# Crystals of space group P312: calculated lattice parameter a and Debye temperature

The lattice parameter a and Debye temperature in this table belong to 6 crystals of space group P312 and result from calculations with PET-MAD-S 1.6 in UPET.

```
crystal   a (Å)  elastic Debye temperature (K)
SrMoGeO6  5.099                         422.66
BaMoGeO6  5.140                         370.11
LiMgAlF6  4.802                         659.11
Ta6C2N    5.378                         406.93
HfCdMoO6  5.297                         366.34
CaMoGeO6  5.057                         475.86
```

The Debye temperature is highest for LiMgAlF6, at 659.11 K, and lowest for HfCdMoO6, at 366.34 K. As the Debye temperature rises, the lattice parameter a tends to fall.

Ta6C2N does not fit this tendency: its Debye temperature is higher than that of BaMoGeO6 (406.93 K against 370.11 K), yet its lattice parameter a is larger, 5.378 Å against 5.140 Å. Only one element changes in CaMoGeO6 475.86 K, SrMoGeO6 422.66 K, BaMoGeO6 370.11 K, moving down its group, and each step lowers the Debye temperature.